For 18 crystals that contain indium, mean nearest-neighbour distance and formation energy were calculated with PBE using VASP. The results are listed below. Mean atomic mass is taken from the formula and is not an output of the calculations.

| crystal | mean nearest-neighbour distance (Å) | formation energy (eV/atom) | mean atomic mass (u) |
|---|---|---|---|
| AlInP6O18 (P1) | 1.56 | -2.22 | 23.68 |
| Sr2In2O5 (Ima2) | 2.19 | -2.11 | 53.88 |
| Y4ScInN6 (Cm) | 2.36 | -1.39 | 49.95 |
| InBiO2 (P4mm) | 2.28 | -1.06 | 88.95 |
| AlGaIn2N4 (Aem2) | 1.98 | -0.38 | 47.80 |
| InTe (rock salt) | 3.14 | -0.30 | 121.21 |
| GaInP2 (P3m1) | 2.45 | -0.28 | 61.62 |
| In4SbAsP2 (Cm) | 2.63 | -0.17 | 89.74 |
| AlIn4SbAs5P (Cm) | 2.60 | -0.15 | 84.47 |
| In8Sb5As3 (Pm) | 2.75 | -0.14 | 109.51 |
| GaIn7Sb7As (R3m) | 2.80 | -0.12 | 112.54 |
| LiY6In (P-6m2) | 3.39 | -0.04 | 81.90 |
| In4BAsP4 (Imm2) | 2.45 | 0.00 | 66.89 |
| AlInBAs3 (P3m1) | 2.33 | 0.03 | 62.90 |
| ZnIn2Ge (Cmcm) | 2.77 | 0.12 | 91.91 |
| Al5In2 (R-3m) | 2.89 | 0.14 | 52.08 |
| AlIn (rock salt) | 2.90 | 0.29 | 70.90 |
| In3B3AsN5 (P3m1) | 1.85 | 0.29 | 43.49 |

LiY6In has the largest mean nearest-neighbour distance, 3.39 Å, and AlInP6O18 the smallest, 1.56 Å. The table shows a tendency for mean nearest-neighbour distance to be larger where mean atomic mass is higher. The tendency does not hold for InBiO2 and Al5In2. With mean atomic mass values of 88.95 u and 52.08 u, the mean nearest-neighbour distance of InBiO2 is smaller: 2.28 Å against 2.89 Å.